For each of 7 crystals that contain cadmium, the formation energy, mean nearest-neighbour distance, effective hole mass and effective electron mass were calculated with LDA in CP2K 2026.2 and entered in the table below.

| crystal | structure | formation energy (eV/atom) | mean nearest-neighbour distance (Å) | hole mass (mₑ) | electron mass (mₑ) |
|---|---|---|---|---|---|
| CdSn3O4 | C2/m | −1.176 | 2.170 | 1.14 | 0.50 |
| ZnCd3Se8 | R-3 | −0.318 | 2.491 | 0.34 | 0.25 |
| Mg2Zn2CdTe5 | I-4m2 | −0.555 | 2.687 | 0.26 | 0.11 |
| MgCdGe2P4 | I-4 | −0.193 | 2.362 | 0.24 | 0.22 |
| MgCd4Te5 | R3m | −0.460 | 2.788 | 0.18 | 0.07 |
| Cd2As3P | C2 | −0.034 | 2.425 | 0.18 | 0.22 |
| Cd6Te5Se | Cm | −0.386 | 2.734 | 0.14 | 0.05 |

On the whole, the effective electron mass is smaller where the mean nearest-neighbour distance is larger. An exception is ZnCd3Se8: its mean nearest-neighbour distance is larger than that of MgCdGe2P4 (2.491 Å against 2.362 Å), yet its effective electron mass is larger (0.25 mₑ against 0.22 mₑ). A mean effective electron mass of 0.08 mₑ is found for the 3 crystals that contain tellurium, and of 0.30 mₑ for the rest.